Below are 9 films that contain oxygen with their ionisation energy, minimum direct gap and electron affinity. The values were calculated with BLYP, using SIESTA 5.4.2. Before these calculations, the structures were relaxed with r2SCAN, a different method.

| crystal | crystal structure | film | ionisation energy (eV) | minimum direct gap (eV) | electron affinity (eV) |
|---|---|---|---|---|---|
| LaClO(101) | P4/nmm | 14.2 Å | 5.886 | 4.0 | 1.90 |
| TaInO4(010) | P2/c | 11.6 Å | 6.702 | 3.2 | 3.58 |
| NaNO2(010) | Imm2 | 5.4 Å | 6.005 | 2.6 | 3.44 |
| NaNbO3(11-20) | R3c | 11.0 Å | 6.158 | 2.6 | 3.60 |
| TiO2(010) | Pbca | 9.2 Å | 7.589 | 2.6 | 5.02 |
| Au2O3(010) | Fdd2 | 9.6 Å | 6.357 | 0.3 | 6.10 |
| LuVO4(110) | I4_1/amd | 10.0 Å | 7.236 | 2.7 | 4.52 |
| In2O3(010) | Pbcn | 8.3 Å | 5.992 | 0.4 | 5.62 |
| Ta2O5(010) | Cmmm | 6.5 Å | 5.126 | 2.9 | 3.28 |

Of the crystals in the table, LaClO(101) has the largest minimum direct gap, 4.0 eV, and Au2O3(010) the smallest minimum direct gap, 0.3 eV. The electron affinity and the minimum direct gap mostly run opposite: where the electron affinity is larger, the minimum direct gap tends to be smaller. Compare LuVO4(110) with NaNO2(010): electron affinity 4.52 eV against 3.44 eV, minimum direct gap 2.7 eV against 2.6 eV. The electron affinity of LuVO4(110) is larger, and still its minimum direct gap is larger.